Sheets that contain bromine and their ionisation energy and mean nearest-neighbour distance

This covers 8 sheets that contain bromine. For each one the table gives ionisation energy and mean nearest-neighbour distance, calculated with PBE+D3(BJ) in VASP.

```
crystal            form  ionisation energy (eV)  mean nearest-neighbour distance (Å)
AuBr           4 layers                     5.3                               2.4876
LiCuBr2    single layer                     5.5                               2.4879
HfBrN          3 layers                     6.1                               2.3706
CdBr2          3 layers                     7.2                               2.7995
MgBr2          4 layers                     7.3                               2.6710
Mg2Br3Cl   single layer                     7.3                               2.6049
Bi2BrClO2  single layer                     7.3                               2.5943
GdYBr6     single layer                     7.5                               2.8039
```

There is a rough trend. A higher ionisation energy mostly comes with a larger mean nearest-neighbour distance. CdBr2 and Mg2Br3Cl are a counterexample. With 7.3 eV against 7.2 eV, Mg2Br3Cl has the higher ionisation energy. But its mean nearest-neighbour distance is smaller: 2.6049 Å, against 2.7995 Å for CdBr2. For mean nearest-neighbour distance, GdYBr6 is at the top with 2.8039 Å. HfBrN is at the bottom with 2.3706 Å.